Here are the calculated maximum atomic spin moments of 9 crystals of space group R-3m. Method: optB88-vdW, run in VASP 6.6.1. Before the calculations, the structures were relaxed with PBE. Unlike the other columns, the mean atomic mass follows directly from the formula.

```
crystal     max. spin moment of an atom (μB)  mean atomic mass (u)
Li4MnCo3O8                             2.115                    24
CaTi4O8                                0.454                    28
Mn3SnN                                 2.484                    60
NaRuO2                                 0.858                    39
TaVGe2                                 0.845                    94
Ti2Co3Ag                               1.029                    63
Nb2Co3Ag                               1.147                    78
Co3AgW2                                0.903                   109
AlCo                                   0.637                    43
```

Of all crystals here, Mn3SnN has the largest maximum atomic spin moment (2.484 μB) and CaTi4O8 the smallest maximum atomic spin moment (0.454 μB). Knowing the maximum atomic spin moment of a crystal here does not tell much about its mean atomic mass. NaRuO2 and TaVGe2 have nearly the same maximum atomic spin moment (0.858 μB and 0.845 μB). Their mean atomic mass differs clearly: 39 u against 94 u.